# Results for minimum direct gap, maximum zone-centre phonon frequency without LO shift, minimum optical phonon frequency and birefringence of crystals of three elements

For 13 crystals of three elements, the minimum direct gap, maximum zone-centre phonon frequency without LO shift, minimum optical phonon frequency and birefringence were calculated with r2SCAN+D4 in the unnamed plane-wave code, and the results are collected in the following table.

```
crystal                    minimum direct gap (eV)  max. phonon at Γ, no LO shift (cm⁻¹)  min. optical phonon at Γ (cm⁻¹)  birefringence, extraordinary less ordinary index
SiC2N4 (Pn-3m)                               4.840                                2465.5                              -78                                            0.0000
RbPF6 (R-3)                                  8.664                                 807.1                               69                                            0.0116
RbAsF6 (R-3)                                 6.687                                 678.3                               74                                            0.0113
SrSiO3 (cubic perovskite)                    4.579                                 642.5                              258                                            0.0000
SrCu2O2 (I4_1/amd)                           2.075                                 614.2                               56                                           -0.0708
Ca2MgO3 (P-3m1)                              5.234                                 574.5                              168                                           -0.0011
Ca2ZnO3 (P-3m1)                              4.018                                 538.2                               88                                           -0.0403
AlAuS2 (P6_3/mmc)                            2.202                                 511.8                               33                                            0.3543
MgBe2As2 (P-3m1)                             2.921                                 491.9                              105                                            0.0168
RbCdF3 (cubic perovskite)                    5.662                                 429.4                               70                                            0.0000
RbMgF3 (cubic perovskite)                    8.525                                 410.5                              156                                            0.0000
Cd4SeS3 (P-43m)                              1.406                                 280.6                               48                                            0.0000
Cs4Br3Cl (Im-3m)                             5.369                                  91.3                               23                                            0.0000
```

No clear relation between the minimum direct gap and the birefringence can be discerned in this table. Of all entries, the birefringence of AlAuS2 is the highest, with 0.3543. The birefringence of SrCu2O2 is the lowest, with -0.0708. By the convention adopted for the table, imaginary phonon frequencies are reported as negative numbers. A structure for which such a frequency is found is not stable in the form in which it was computed.